# Crystals of space group Fm-3m that contain selenium, calculated lattice parameter a and density

This memo covers 8 crystals of space group Fm-3m that contain selenium. Their lattice parameter a and density were calculated with VASP 6.6.1 using PBE, and the results are tabulated below.

| crystal | a (Å) | density (g/cm³) |
|---|---|---|
| Ca2SbPSe6 | 10.227 | 4.4 |
| CrMoSe6 | 9.749 | 4.5 |
| Sr2MgReSe6 | 10.128 | 5.5 |
| Sr2CuWSe6 | 10.040 | 5.9 |
| Ba2ZnSeO6 | 8.099 | 6.4 |
| ScTaPb2Se6 | 10.281 | 6.8 |
| MnNi6Se8 | 10.003 | 6.9 |
| TaFePb2Se6 | 10.045 | 7.4 |

The density and the lattice parameter a do not appear to be related in any consistent way here. ScTaPb2Se6 shows the largest lattice parameter a in the table, at 10.281 Å, whilst Ba2ZnSeO6 shows the smallest, at 8.099 Å.